Here we look at 17 crystals that contain tin. Their density and mean nearest-neighbour distance were calculated with PBEsol in VASP and are given in the table. The mean atomic mass in the table is not a result of the calculations. It follows directly from the formula.

\begin{tabular}{lrrrr}
\hline
crystal & structure & density (g/cm³) & mean atomic mass (u) & mean nearest-neighbour distance (Å) \\
\hline
Ba4Ti3SnS12 & I4mm & 4.4 & 59.8 & 2.51 \\
Sn3TeSe5 & P31m & 6.0 & 97.6 & 2.73 \\
Mg2ZnSnO4 & P4/mmm & 5.3 & 37.1 & 2.26 \\
V3GeSnC3 & Pmm2 & 5.5 & 47.5 & 2.02 \\
CdSn2Pb2Te5 & P4mm & 7.6 & 140.2 & 3.07 \\
CuAu2Sn & P2\_1/m & 13.9 & 144.0 & 2.70 \\
Cu4SiSnO8 & C2/m & 6.0 & 37.8 & 1.89 \\
ZrHf3Sn2O2 & C2 & 10.1 & 112.0 & 2.30 \\
InAgSn & Imm2 & 8.4 & 113.8 & 3.03 \\
RbSnI3 & cubic perovskite & 4.2 & 117.0 & 3.33 \\
In2AuSn2 & Aea2 & 9.0 & 132.8 & 2.83 \\
In4Cu5Sn & Cm & 8.5 & 89.6 & 2.61 \\
In2Au2SnSb & Pmm2 & 9.8 & 144.0 & 2.86 \\
InSn & P4/mmm & 7.4 & 116.8 & 3.25 \\
MgZrRuSn & F-43m & 7.7 & 83.8 & 2.87 \\
Si12Ge3Sn & R3m & 3.3 & 42.1 & 2.38 \\
Pt3SnTe8 & C2/m & 9.3 & 143.7 & 2.72 \\
\hline
\end{tabular}

As a rule of thumb for this table, the density is higher in crystals whose mean atomic mass is higher. Not every pair fits. RbSnI3 has a mean atomic mass of 117.0 u and MgZrRuSn one of 83.8 u, so the mean atomic mass of RbSnI3 is higher, but the density of RbSnI3 is lower: 4.2 g/cm³, compared with 7.7 g/cm³ for MgZrRuSn. The comparison between RbSnI3 and MgZrRuSn is settled by volume. With 46.47 Å³ per atom against 18.17 Å³, the atoms of RbSnI3 are spread out enough that, despite their greater mass, its density ends up lower, since density is the mean atomic mass divided by the volume per atom.